## Calculated mean nearest-neighbour distance and density for elemental crystals

This table covers 12 elemental crystals. Listed are mean nearest-neighbour distance and density, calculated at the PET-OMAD-S level with UPET 0.3.1.

| crystal | mean nearest-neighbour distance (Å) | density (g/cm³) |
|---|---|---|
| Zn (fcc) | 2.7195 | 7.633 |
| Te (P4/mmm) | 3.1445 | 6.810 |
| Na (Pm-3n) | 3.4170 | 1.044 |
| In (fcc) | 3.3079 | 7.449 |
| Pt (I4/mmm) | 2.7017 | 21.359 |
| Mn (hcp) | 2.4277 | 8.850 |
| Rb (hcp) | 4.9540 | 1.641 |
| S (Pm-3m) | 2.5322 | 3.279 |
| Mo (hcp) | 2.7298 | 10.210 |
| Sn (Pm-3m) | 3.0300 | 7.086 |
| Na (C2/m) | 3.7127 | 1.048 |
| Sb (I4_1/amd) | 3.0913 | 7.167 |

Pt has the highest density, 21.359 g/cm³, and Na (Pm-3n) the lowest, 1.044 g/cm³. In most pairs of crystals, the one with the higher density has the smaller mean nearest-neighbour distance. In and S do not fit this pattern. Density is higher for In (7.449 g/cm³ against 3.279 g/cm³), while its mean nearest-neighbour distance is larger (3.3079 Å against 2.5322 Å). Another exception: Pt has a higher density than Mn (21.359 g/cm³ versus 8.850 g/cm³), while its mean nearest-neighbour distance is larger (2.7017 Å versus 2.4277 Å).